Calculated defect formation energy, maximum shift of a host atom and outward shift of the neighbours of 13 point defects in crystals that contain silicon. Method MACE-MPA-0, program MACE 0.3.16.

| crystal | crystal structure | defect | defect formation energy (eV) | max. shift of a host atom (Å) | mean outward shift of neighbours (Å) |
|---|---|---|---|---|---|
| ZnSiO3 | C2/m | Zn-on-Si antisite, cell of 30 atoms | 7.077 | 0.41 | 0.257 |
| ZrHfSi2O8 | I-4 | Si vacancy (site 2 of 2), cell of 23 atoms | 13.227 | 0.20 | 0.196 |
| Mg4SiGeO8 | Ima2 | Mg vacancy (site 3 of 4), cell of 27 atoms | 7.976 | 0.17 | 0.133 |
| HfNiSi | I-4m2 | Si vacancy, −0.75% biaxial strain in the (001) plane, cell of 23 atoms | 3.913 | 0.08 | 0.077 |
| HfTaSi2 | P4/mmm | Si vacancy (next to 4 Hf and 2 Ta), cell of 31 atoms | 1.474 | 0.09 | 0.027 |
| MoSi2 | Fmmm | Mo vacancy, +0.75% biaxial strain in the (110) plane, cell of 26 atoms | 1.647 | 0.03 | 0.003 |
| W2MoSi6 | C222 | Mo-on-W antisite, cell of 36 atoms | -0.547 | 0.01 | -0.004 |
| Si5PbC6 | P3m1 | C vacancy (site 5 of 6), cell of 35 atoms | 3.186 | 0.10 | -0.025 |
| HfTiSi4 | P2_1/m | Hf vacancy, cell of 23 atoms | 3.693 | 0.16 | -0.103 |
| CoNi3Si8 | Pmmm | Ni vacancy (site 2 of 2), cell of 23 atoms | 2.128 | 0.18 | -0.136 |
| Si2GeSn | P3m1 | Si-on-Sn antisite, cell of 36 atoms | -0.336 | 0.20 | -0.179 |
| SiSn | R3m | Si-on-Sn antisite (site 3 of 5), cell of 30 atoms | 0.350 | 0.24 | -0.193 |
| SiO2 | P1 | O vacancy (site 5 of 8), cell of 23 atoms | 1.785 | 0.30 | -0.288 |

The largest maximum shift of a host atom belongs to the Zn-on-Si antisite in ZnSiO3 at 0.41 Å, the smallest maximum shift of a host atom to the Mo-on-W antisite in W2MoSi6 at 0.01 Å. Defect formation energy and maximum shift of a host atom show no clear relation in this table. For the 4 crystals that contain oxygen, the mean maximum shift of a host atom is 0.27 Å, compared with 0.12 Å for the rest.

Neutral defects only, with energies taken relative to the pure elements as the source and sink of atoms.